We ran SevenNet-0 calculations in SevenNet 0.13.0 for 12 crystals of space group P3m1 that contain lead. The table shows the resulting maximum zone-centre phonon frequency without LO shift, density and volume per atom.

| crystal | max. phonon at Γ, no LO shift (cm⁻¹) | density (g/cm³) | volume per atom (Å³) |
|---|---|---|---|
| Si7PbC8 | 843.72 | 4.569 | 11.36 |
| Si5Ge2PbC4 | 829.61 | 4.938 | 15.16 |
| TiSnPbC | 692.73 | 7.474 | 21.43 |
| Si3Ge4Pb | 362.03 | 4.895 | 24.68 |
| Ti2SiPbO8 | 1018.15 | 2.529 | 25.12 |
| Zn2PbSeS2 | 273.30 | 5.280 | 25.21 |
| Zn5PbSe6 | 203.76 | 5.426 | 25.70 |
| Hf2SiPbO8 | 1024.15 | 3.559 | 28.00 |
| SiGe4Pb3 | 336.28 | 6.969 | 28.00 |
| Sn2PbTe2Se | 152.17 | 6.731 | 32.02 |
| Pb2TeSe | 100.30 | 6.255 | 41.21 |
| HgPb2Te2Se | 132.71 | 6.350 | 41.37 |

The largest volume per atom is found for HgPb2Te2Se (41.37 Å³), the smallest volume per atom for Si7PbC8 (11.36 Å³). The maximum zone-centre phonon frequency without LO shift and the volume per atom mostly run against each other: a higher maximum zone-centre phonon frequency without LO shift usually means a smaller volume per atom.

The trend fails for Hf2SiPbO8 and Si3Ge4Pb. Hf2SiPbO8 has the higher maximum zone-centre phonon frequency without LO shift of the two, 1024.15 cm⁻¹ against 362.03 cm⁻¹. Still, its volume per atom is larger, at 28.00 Å³ against 24.68 Å³. Of the crystals, 3 contain tellurium. Their mean volume per atom is 38.20 Å³, against 22.74 Å³ for the others.